For 13 crystals of four elements, the table gives minimum direct gaps. The values come from PBE0@PBE calculations run in GPAW. The crystal structures were relaxed beforehand with PBEsol. The column of mean atomic mass is taken from the formulas alone.

```
crystal             mean atomic mass (u)  minimum direct gap (eV)
Li2BeSiO4 (C222_1)                 14.37                      8.4
NaMgBO3 (C2/c)                     17.68                      6.4
RbKMg2F6 (P4/mmm)                  28.72                     10.6
AlGaIn2O6 (R3)                     42.23                      4.7
BaSrNb4O12 (P2/m)                  43.81                      6.4
CsNaI2O8 (R-3m)                    44.81                      5.2
Rb2AgPO4 (P2_1/m)                  46.72                      4.8
Mg6Cd2Se3S5 (P3m1)                 47.99                      3.0
AlGaIn2S6 (R3)                     51.87                      2.8
Ba3Zr2HfO9 (Cmmm)                  61.13                      6.1
Ba2ZnWO6 (Fm-3m)                   61.99                      5.6
Na2SnPbI6 (P4/mmm)                113.33                      1.6
BiSbTe2S (Pm)                     123.60                      1.2
```

The largest minimum direct gap in the table belongs to RbKMg2F6, at 10.6 eV, and the smallest to BiSbTe2S, at 1.2 eV. As a rule, the entries with a larger minimum direct gap are those with a lower mean atomic mass. Ba3Zr2HfO9 and AlGaIn2O6 go against this: Ba3Zr2HfO9 has the larger minimum direct gap of the two (6.1 eV against 4.7 eV), yet its mean atomic mass is higher, 61.13 u against 42.23 u. Averaged over the 3 crystals that contain sulfur, the minimum direct gap is 2.3 eV. The remaining crystals average 6.0 eV. Whether each of these crystals can be made is not settled by such calculations, and some of them exist only on paper.